# Calculated formation energy, volume per atom and density of crystals that contain niobium

The table lists the formation energy, volume per atom and density of 11 crystals that contain niobium. All values were calculated with PET-OMAD-S in UPET.

```
crystal,structure,formation energy (eV/atom),volume per atom (Å³),density (g/cm³)
Zr3Hf2NbN6,P3m1,-1.828,11.37,9.83
Ti2NbN3,I4/mmm,-1.694,9.74,6.56
ScNbS3,R-3,-1.498,19.15,4.06
Ta5NbN6,Pmm2,-1.357,10.64,14.07
HfTiNb2C2N2,P3m1,-1.167,10.70,9.00
Ta3Nb2C5,C2/m,-0.671,10.98,11.93
Nb2C,Pnma,-0.557,13.78,7.95
Nb2RuN3,P-62m,-0.549,10.23,8.89
Nb2SiC,P-6m2,-0.406,13.57,6.91
Ta2NbV3C6,P-6,-0.073,10.96,8.58
TaNb,P4/mmm,0.001,17.60,12.92
```

Sorted by formation energy, the crystals show no orderly pattern in their volumes per atom. Taken as a group, the 5 crystals that contain nitrogen have a mean volume per atom of 10.54 Å³. The remaining crystals have a mean of 14.34 Å³. ScNbS3 has the largest volume per atom in the table, 19.15 Å³. The smallest volume per atom belongs to Ti2NbN3, at 9.74 Å³.